**A table of work function, surface energy and density of states near the Fermi level for films with (11-20) faces**

What follows is a table of 10 films with (11-20) faces with their work function, surface energy and density of states near the Fermi level, each value calculated with PBE in GPAW.

| crystal | crystal structure | film | work function (eV) | surface energy (J/m²) | DOS within 0.2 eV of the Fermi level (states/eV per atom) |
|---|---|---|---|---|---|
| Si2GeC(11-20) | P3m1 | 5.3 Å | 5.110 | 1.02 | 0.54 |
| CuPt(11-20) | WC type | 4.1 Å | 4.939 | 1.82 | 1.26 |
| TiAs(11-20) | P6_3/mmc | 3.7 Å | 4.810 | 0.91 | 0.69 |
| MoSiC2(11-20) | R3m | 7.8 Å | 4.577 | 1.82 | 0.47 |
| WSiC2(11-20) | P3m1 | 4.7 Å | 4.418 | 1.97 | 0.43 |
| InNiCu(11-20) | P3m1 | 8.7 Å | 4.397 | 0.97 | 0.59 |
| NbP(11-20) | WC type | 11.6 Å | 4.026 | 2.34 | 0.54 |
| CaGa2(11-20) | P6_3/mmc | 9.0 Å | 3.760 | 0.96 | 0.68 |
| TiNbAlC(11-20) | P-6m2 | 4.6 Å | 3.732 | 2.50 | 0.71 |
| HfTiH4(11-20) | R-3m | 4.9 Å | 3.164 | 1.57 | 0.51 |

I looked for a link between the surface energy and the work function, but within this table there is none that stands out. Among the crystals that contain silicon, of which there are 3, the mean work function comes to 4.702 eV. The other crystals have a mean of 4.118 eV. The largest work function belongs to Si2GeC(11-20) and the smallest work function belongs to HfTiH4(11-20), with values of 5.110 eV and 3.164 eV.